Crystals that contain iodine: band gaps

The table lists the band gaps of 18 crystals that contain iodine, calculated with LDA in the unnamed plane-wave code. Mean atomic masses were taken from the formulas and did not come from the calculations.

```json
[
  {"crystal": "CuI", "structure": "P4/nmm", "mean atomic mass (u)": 95.22, "band gap (eV)": 1.5},
  {"crystal": "Ag3SI", "structure": "R3", "mean atomic mass (u)": 96.51, "band gap (eV)": 0.5},
  {"crystal": "CdI2", "structure": "P6_3mc", "mean atomic mass (u)": 122.07, "band gap (eV)": 2.0},
  {"crystal": "BaFI", "structure": "P4/nmm", "mean atomic mass (u)": 94.41, "band gap (eV)": 3.8},
  {"crystal": "LaI3", "structure": "Cmcm", "mean atomic mass (u)": 129.90, "band gap (eV)": 1.5},
  {"crystal": "SiI", "structure": "zinc blende", "mean atomic mass (u)": 77.49, "band gap (eV)": 0.0},
  {"crystal": "SnI4", "structure": "P-43m", "mean atomic mass (u)": 125.26, "band gap (eV)": 0.1},
  {"crystal": "PbI2", "structure": "P6_3mc", "mean atomic mass (u)": 153.67, "band gap (eV)": 1.9},
  {"crystal": "NaI", "structure": "zinc blende", "mean atomic mass (u)": 74.95, "band gap (eV)": 3.6},
  {"crystal": "Tl4HgI6", "structure": "P4/mnc", "mean atomic mass (u)": 161.77, "band gap (eV)": 1.2},
  {"crystal": "GeI4", "structure": "Pa-3", "mean atomic mass (u)": 116.05, "band gap (eV)": 1.5},
  {"crystal": "KI", "structure": "zinc blende", "mean atomic mass (u)": 83.00, "band gap (eV)": 3.8},
  {"crystal": "NaI", "structure": "rock salt", "mean atomic mass (u)": 74.95, "band gap (eV)": 3.6},
  {"crystal": "InI", "structure": "Cmcm", "mean atomic mass (u)": 120.86, "band gap (eV)": 0.9},
  {"crystal": "Cs2HfI6", "structure": "Fm-3m", "mean atomic mass (u)": 133.97, "band gap (eV)": 2.0},
  {"crystal": "PbI2", "structure": "CdI2 type", "mean atomic mass (u)": 153.67, "band gap (eV)": 1.9},
  {"crystal": "MoI2", "structure": "Cmce", "mean atomic mass (u)": 116.58, "band gap (eV)": 1.7},
  {"crystal": "AgI", "structure": "zinc blende", "mean atomic mass (u)": 117.39, "band gap (eV)": 1.1}
]
```

The mean atomic mass showed no clear dependence on band gap across the table. LDA usually underestimates band gaps compared with measured ones.